This page gives calculated bulk modulus and band gap for 12 crystals that contain hydrogen. The calculations were done in the unnamed code at the r2SCAN level.

| crystal | structure | bulk modulus (GPa) | band gap (eV) |
|---|---|---|---|
| NaH3SO5 | Cc | 28.4 | 6.2 |
| NaH3SeO5 | Cc | 27.4 | 4.6 |
| Na4LiH5 | I4/mmm | 25.7 | 4.3 |
| LaH2F | P6/mmm | 58.0 | 2.8 |
| La2YH6F3 | R-3m | 62.3 | 2.6 |
| Ba8As4H2O | I4/mmm | 38.7 | 1.0 |
| LuH2 | fluorite | 97.3 | 0.0 |
| YH2 | fluorite | 85.1 | 0.0 |
| Cd2AsH | P4/mmm | 67.8 | 0.0 |
| TiH2 | I4/mmm | 148.7 | 0.0 |
| MoH2 | fluorite | 219.3 | 0.0 |
| ScH2 | fluorite | 101.2 | 0.0 |

There is a rough trend that the band gap is smaller where the bulk modulus is higher. NaH3SO5 and Na4LiH5 go the other way. Although the bulk modulus of NaH3SO5 (28.4 GPa) is higher than that of Na4LiH5 (25.7 GPa), the band gap of NaH3SO5 (6.2 eV) is larger than that of Na4LiH5 (4.3 eV). Looking at the 3 crystals that contain sodium, their bulk modulus averages 27.2 GPa. The other crystals average 97.6 GPa.